The change in volume per atom, distance to the site's neighbours and maximum gap near the Fermi level of gold-doped crystals

For a first look at gold-doped crystals, the table shows the change in volume per atom, distance to the site's neighbours and maximum gap near the Fermi level of 9 of them, as calculated with r2SCAN+D3(BJ) in the unnamed plane-wave code.

```
crystal  crystal structure                      defect  change in volume (%)  mean distance to neighbours (Å)  max. gap near the Fermi level (eV)
MgGeO3                 R-3  Au-doped, cell of 40 atoms                 2.678                             2.27                                2.10
GaN               wurtzite  Au-doped, cell of 36 atoms                 1.936                             2.17                                1.09
ZnO               wurtzite  Au-doped, cell of 36 atoms                 1.524                             2.23                                0.69
CuSbS2                Pnma  Au-doped, cell of 32 atoms                 1.426                             2.48                                1.01
ZnGa2S4              P-42m  Au-doped, cell of 28 atoms                 1.423                             2.44                                2.01
SiC               wurtzite  Au-doped, cell of 72 atoms                 1.276                             2.12                                1.15
GaSe                 P-6m2  Au-doped, cell of 32 atoms                −0.533                             2.49                                0.73
HgO                   Pnma  Au-doped, cell of 32 atoms                −1.252                             2.04                                0.51
Sb2Te3                R-3m  Au-doped, cell of 35 atoms                −2.453                             2.95                                0.50
```

There is a tendency here: a larger change in volume per atom usually goes along with a larger maximum gap near the Fermi level. Au-doped ZnO and Au-doped SiC go against this. With 1.524 %, Au-doped ZnO has the larger change in volume per atom (for Au-doped SiC it is 1.276 %), but the maximum gap near the Fermi level of Au-doped ZnO, 0.69 eV, is smaller than that of Au-doped SiC, 1.15 eV. Of all the crystals in the table, Au-doped MgGeO3 has the largest change in volume per atom, 2.678 %, and Au-doped Sb2Te3 has the smallest, −2.453 %.